For 6 films with (001) faces, the table shows minimum direct gap and ionisation energy. These are results of PBE+D3 calculations run in CP2K 2026.2. The structures used here were relaxed in advance at the r2SCAN level.

```
crystal       crystal structure                     film  minimum direct gap (eV)  ionisation energy (eV)
LiAgCl2(001)                  –  11 Å, Li at the surface                     3.29                   5.451
AgCl(001)                     –  11 Å, Ag at the surface                     2.22                   5.596
CuAgCl2(001)                  –  11 Å, Cu at the surface                     0.74                   5.106
SiGeO4(001)                P2_1                   14.1 Å                     2.94                   8.023
NaAgCl2(001)                  –  11 Å, Na at the surface                     3.16                   4.816
CsGaS2(001)                C2/c                    5.5 Å                     2.89                   4.770
```

Knowing the ionisation energy of a crystal in this table says little about its minimum direct gap. Of the crystals listed, LiAgCl2(001) has the largest minimum direct gap (3.29 eV). The smallest belongs to CuAgCl2(001) (0.74 eV).